## Debye temperature and lattice parameter a of crystals of space group Pm-3n, calculated values

For 14 crystals of space group Pm-3n, we calculated the Debye temperature and lattice parameter a with PET-OMAD-S, using UPET 0.3.1. The results are given below.

\begin{tabular}{lrr}
\hline
crystal & elastic Debye temperature (K) & a (Å) \\
\hline
GaMo3 & 471.47 & 4.910 \\
Hf3Ge & 243.98 & 5.377 \\
Nb3Al & 318.69 & 5.146 \\
Nb3Pt & 331.35 & 5.132 \\
Zr3Hg & 289.78 & 5.516 \\
Ta3Au & 252.95 & 5.176 \\
Ta3Pt & 302.35 & 5.130 \\
Nb3Sb & 379.50 & 5.239 \\
Mo3Si & 527.17 & 4.860 \\
Mo3Ge & 468.21 & 4.905 \\
Cr3Si & 705.90 & 4.465 \\
Zr3Au & 304.60 & 5.445 \\
Ti3Sb & 307.31 & 5.152 \\
V3Sb & 446.86 & 4.871 \\
\hline
\end{tabular}

A larger lattice parameter a is, in most cases, accompanied by a lower Debye temperature. Nb3Sb departs from this trend. Its lattice parameter a is larger than that of Ta3Pt (5.239 Å against 5.130 Å), yet its Debye temperature is higher (379.50 K against 302.35 K).